Below: volume per atom, density and formation energy for 12 crystals of two elements, as calculated with MACE-MPA-0 in MACE.

```
crystal,structure,volume per atom (Å³),density (g/cm³),formation energy (eV/atom)
Hf3C2,P6_3/mmc,15.2,12.20,-0.7690
TaFe3,Cu3Au type,12.6,11.48,-0.0425
AuSn,P2_1/m,22.9,11.47,-0.1705
PaC2,I4/mmm,13.2,10.69,-0.3778
Ag3O4,P2_1/c,13.7,6.70,-0.1590
InTe,I4/mcm,33.9,5.95,-0.3176
Si2Pb,P3m1,26.9,5.43,0.3542
NiS2,Pa-3,14.7,4.61,-0.2437
Zn3P2,Pn-3m,18.6,4.61,-0.0058
AlN,WC type,9.1,3.75,-0.7124
Na3Bi,P6_3/mmc,31.6,3.65,-0.3845
CaLi2,I4/mmm,27.7,1.08,0.0107
```

The formation energy and the volume per atom did not follow each other in any clear way here. The formation energy was highest for Si2Pb (0.3542 eV/atom) and lowest for Hf3C2 (-0.7690 eV/atom).